## Crystals of space group Cm and their calculated band gaps

Using GPAW 26.7.0 at the PBE+D3(BJ) level, the band gaps were computed for 13 crystals of space group Cm, and the table below reports them. Before these calculations, the crystal structures had been relaxed with a different method, PBEsol. No calculation is needed for the mean atomic mass, since it follows from the formula alone.

| crystal | band gap (eV) | mean atomic mass (u) |
|---|---|---|
| In2B4P3N3 | 0.00 | 33.99 |
| Ga2B4P3N3 | 0.00 | 26.47 |
| In3TlBi2Sb2 | 0.00 | 151.29 |
| AlGaInSbN2 | 0.00 | 60.22 |
| GaIn3Bi2Sb2 | 0.00 | 134.46 |
| Si8Ge5C3 | 0.00 | 38.99 |
| In5As2P3 | 0.23 | 81.69 |
| GaB4P5 | 0.58 | 26.78 |
| Ga3B3AsN5 | 0.66 | 32.21 |
| Ga5As2P3 | 1.33 | 59.14 |
| Al5As2P3 | 1.43 | 37.77 |
| Mg3CdTe4 | 1.84 | 86.97 |
| AlInO3 | 2.11 | 37.96 |

The band gap drops steadily through the series Al5As2P3 1.43 eV, Ga5As2P3 1.33 eV, In5As2P3 0.23 eV, where one element is replaced by the next one down its group. Sorting the table by band gap does not bring the mean atomic mass into any recognisable order. Some of these crystals exist only on paper, and calculations like these cannot show whether all of them can be made.